For 13 crystals of space group C2/c, the table gives the band gaps as calculated with GLLB-SC. The calculations were run in GPAW 26.7.0. The calculations start from structures that were relaxed earlier with PBEsol. Unlike the other columns, the mean atomic mass needs no calculation, since it is fixed by the formula alone.

| crystal | band gap (eV) | mean atomic mass (u) |
|---|---|---|
| Cd2HgF6 | 4.692 | 59.93 |
| Cd2P3Cl | 2.055 | 58.87 |
| Cd2P3I | 1.961 | 74.11 |
| BiO2 | 2.212 | 80.33 |
| TaAlO4 | 5.644 | 45.32 |
| SrC2S2N2 | 6.104 | 29.11 |
| SiGe | 0.891 | 50.36 |
| AsO2 | 3.528 | 35.64 |
| Ga2O3 | 5.021 | 37.49 |
| YNbO4 | 6.144 | 40.97 |
| Al2O3 | 8.371 | 20.39 |
| Al2Si2O7 | 8.895 | 20.19 |
| CO2 | 10.810 | 14.67 |

Across most of the table, the crystals with a larger band gap are the ones with a lower mean atomic mass. One exception is BiO2 compared with SiGe: its band gap is larger, 2.212 eV against 0.891 eV, but its mean atomic mass of 80.33 u is higher than the 50.36 u of SiGe.